### Densities of states near the Fermi level of crystals that contain tellurium

For 13 crystals that contain tellurium the calculated densities of states near the Fermi level are given below. The calculations used LDA and were run in GPAW. The crystal structures had been relaxed with r2SCAN+rVV10 before these calculations. The mean atomic masses were worked out from the formulas alone.

```
crystal            DOS within 0.2 eV of the Fermi level (states/eV per atom)  mean atomic mass (u)
CdPbTe2 (P-6m2)                                                        0.291                 143.7
ReMoTe4 (P-6m2)                                                        0.603                 132.1
HgSnTeSe (P-6m2)                                                       0.339                 131.5
NbWTe4 (Cm)                                                            0.546                 131.2
MoTe2 (CdI2 type)                                                      0.404                 117.0
ReTeS (P-6m2)                                                          0.845                 115.3
Ge2Sb2Te5 (P-3m1)                                                      0.112                 114.1
VTe2 (P6_3/mmc)                                                        0.530                 102.0
Sn2TeSe3 (P3m1)                                                        0.524                 100.3
ZrMoTeSe3 (P3m1)                                                       0.417                  91.9
Te2C (CdI2 type)                                                       0.630                  89.1
TaMoTeS3 (P3m1)                                                        0.458                  83.4
Si2Te (Cmcm)                                                           0.163                  61.3
```

Density of states near the Fermi level and mean atomic mass do not appear to be connected in any clear way here. Of all entries, ReTeS shows the highest density of states near the Fermi level (0.845 states/eV per atom) and Ge2Sb2Te5 the lowest (0.112 states/eV per atom).